### Computed band gap and effective electron mass of crystals of space group P3m1

The band gap and effective electron mass in the following table are calculated values. They were obtained with PBE+D3(BJ) in GPAW for 10 crystals of space group P3m1. For the structure relaxation, PBE was used, which is not the method behind the values shown here.

| crystal | band gap (eV) | electron mass (mₑ) |
|---|---|---|
| GaBP2 | 0.381 | 0.32 |
| AlB2AsP2 | 0.468 | 0.38 |
| Cd3HgS4 | 0.562 | 0.08 |
| AlIn5P6 | 0.766 | 0.07 |
| Zn3HgS4 | 0.834 | 0.13 |
| MgZnCdTe3 | 0.976 | 0.10 |
| MgZnCdSe3 | 1.044 | 0.11 |
| Be3HgS4 | 1.065 | 0.35 |
| Mg3HgS4 | 1.338 | 0.21 |
| MgZnCdS3 | 1.689 | 0.19 |

The effective electron mass ranges from 0.07 mₑ for AlIn5P6 to 0.38 mₑ for AlB2AsP2. No clear connection between the band gap and the effective electron mass can be seen in this table. Look at the series MgZnCdS3 0.19 mₑ, MgZnCdSe3 0.11 mₑ, MgZnCdTe3 0.10 mₑ. One element goes down its group from left to right, and the effective electron mass decreases every time.